For 10 crystals of two elements, the table reports the mean nearest-neighbour distance, density and transverse speed of sound. These are calculated values: SIESTA was used with PBE throughout. Unlike the other columns, the mean atomic mass was not calculated but taken from the formula of each crystal.

| crystal | structure | mean atomic mass (u) | mean nearest-neighbour distance (Å) | density (g/cm³) | transverse speed of sound (km/s) |
|---|---|---|---|---|---|
| HgSb4 | P2_1/c | 137.5 | 2.8524 | 6.78 | 1.21 |
| BaBr2 | fluorite | 99.0 | 3.3631 | 4.21 | 1.44 |
| BaLi5 | P6/mmm | 28.7 | 3.1529 | 1.69 | 1.76 |
| InP | wurtzite | 72.9 | 2.5890 | 4.52 | 2.62 |
| LaP | rock salt | 84.9 | 3.0325 | 5.06 | 3.00 |
| MgSe | rock salt | 51.6 | 2.7780 | 4.00 | 3.30 |
| AlRh | CsCl type | 64.9 | 2.6059 | 7.92 | 3.44 |
| GaP | wurtzite | 50.3 | 2.3970 | 3.93 | 3.55 |
| Co2P | antifluorite | 49.6 | 2.2372 | 7.17 | 3.83 |
| ZrC | rock salt | 51.6 | 2.3567 | 6.55 | 4.98 |

In most cases, a crystal whose mean nearest-neighbour distance is larger has a transverse speed of sound that is lower, although there are exceptions. BaLi5 and HgSb4 go against this tendency. The mean nearest-neighbour distance of BaLi5 (3.1529 Å) is larger than that of HgSb4 (2.8524 Å), yet its transverse speed of sound (1.76 km/s) is higher than the transverse speed of sound of HgSb4 (1.21 km/s). ZrC has the highest transverse speed of sound in this set, 4.98 km/s, while HgSb4 has the lowest, 1.21 km/s.